Using the unnamed code, the band gaps of the 10 crystals of three elements collected in this table were computed with HSEsol. Before these calculations, the structures had been relaxed with r2SCAN. Unlike the other columns, the mean atomic mass comes from the formula alone, not from the calculations.

| crystal | structure | band gap (eV) | mean atomic mass (u) |
|---|---|---|---|
| Yb2SeS | P4/mmm | 0.7 | 114.3 |
| Y2InN3 | P4/mmm | 1.1 | 55.8 |
| GaIn3N4 | Pm | 1.0 | 58.8 |
| Zr3TiO8 | P4/mmm | 2.9 | 37.5 |
| Sc2InN3 | P4/mmm | 1.2 | 41.1 |
| AlBiO3 | I4/mcm | 2.6 | 56.8 |
| HgZnTe2 | R3m | 0.7 | 130.3 |
| TaSbS2 | P-6m2 | 0.0 | 91.7 |
| TaCu3Se4 | P-43m | 2.4 | 85.9 |
| Mg2SeS | I-42d | 3.8 | 39.9 |

- With 3.8 eV, Mg2SeS shows the largest band gap in the table, while the smallest band gap, 0.0 eV, belongs to TaSbS2.
- Moving to entries with a higher mean atomic mass, one usually finds that the band gap is smaller.
- An exception is AlBiO3: its mean atomic mass (56.8 u) is higher than that of Sc2InN3 (41.1 u), yet its band gap, 2.6 eV, is larger than that of Sc2InN3 (1.2 eV).